Calculations with PET-OMat-S in UPET 0.3.1 provided the density and mean nearest-neighbour distance of 16 crystals of three elements, which are summarized in the table below. The mean atomic mass requires no calculation of the crystal. It is obtained from the formula alone.

| crystal | structure | density (g/cm³) | mean nearest-neighbour distance (Å) | mean atomic mass (u) |
|---|---|---|---|---|
| Rb3ScCl6 | Fm-3m | 2.4 | 2.85 | 51 |
| Si2GeC | Cm | 3.9 | 2.04 | 35 |
| Al2CuO4 | Imma | 4.5 | 1.86 | 26 |
| YAl2Ge2 | P-3m1 | 4.5 | 2.65 | 58 |
| Mg3Te2Se | P-3m1 | 4.6 | 2.89 | 68 |
| Al4CoRu | I4/mmm | 4.6 | 2.51 | 45 |
| MoSiO4 | Cmmm | 5.3 | 1.85 | 31 |
| TiNbSi2 | Immm | 5.3 | 2.59 | 49 |
| AgInTe2 | I-42d | 5.7 | 2.83 | 119 |
| Zr2SiC | Pmc2_1 | 6.3 | 2.37 | 56 |
| LaCrO3 | Pnma | 6.5 | 2.10 | 48 |
| CsYAg8 | C2/m | 6.6 | 2.91 | 108 |
| SmNi2Si3 | P6/mmm | 6.7 | 2.51 | 59 |
| LaCuSn | P6_3/mmc | 7.1 | 2.89 | 107 |
| Mn3Zn4Cu | Im-3m | 7.5 | 2.60 | 61 |
| VFeBi | half-Heusler | 10.0 | 2.57 | 105 |

The mean nearest-neighbour distance ranges from 1.85 Å for MoSiO4 to 2.91 Å for CsYAg8. When the crystals are compared pairwise, the one with the higher mean atomic mass mostly has the larger mean nearest-neighbour distance too. Not every pair follows the rule. For VFeBi the mean atomic mass is 105 u and for Rb3ScCl6 it is 51 u, yet the mean nearest-neighbour distance of VFeBi (2.57 Å) is smaller than that of Rb3ScCl6 (2.85 Å).